Calculated density, band gap and mean nearest-neighbour distance of crystals of space group Cm that contain sulfur

This entry records calculated density, band gap and mean nearest-neighbour distance for 12 crystals of space group Cm that contain sulfur. All values were obtained with PBEsol as implemented in VASP.

| crystal | density (g/cm³) | band gap (eV) | mean nearest-neighbour distance (Å) |
|---|---|---|---|
| Cd3HgTe2S2 | 6.054 | 0.00 | 2.6107 |
| TaNbW2S2O6 | 8.547 | 0.00 | 2.0541 |
| TaNbW2S5O3 | 7.433 | 0.00 | 2.1489 |
| PtWTe2S2 | 9.018 | 0.00 | 2.4554 |
| Cd4Te3S | 5.664 | 0.34 | 2.6726 |
| Cd3PbSe2S2 | 5.579 | 0.44 | 2.6072 |
| Cd6Te4SeS | 5.702 | 0.51 | 2.6768 |
| Sn2SeS | 5.843 | 0.56 | 2.6759 |
| Cd4Se3S | 5.453 | 0.61 | 2.5838 |
| Na2CdSnSe3S | 3.884 | 0.82 | 2.5557 |
| Ga3InTe2S4 | 4.420 | 1.86 | 2.3687 |
| Mg3Zn2Se2S3 | 3.383 | 2.21 | 2.3881 |

The mean band gap is 0.00 eV among the 3 crystals that contain tungsten and 0.82 eV among those that do not. Crystals with a higher density tend to have a smaller band gap. Sn2SeS and Cd4Te3S run against this tendency. Sn2SeS has the higher density of the two (5.843 g/cm³ against 5.664 g/cm³), yet its band gap is larger (0.56 eV against 0.34 eV).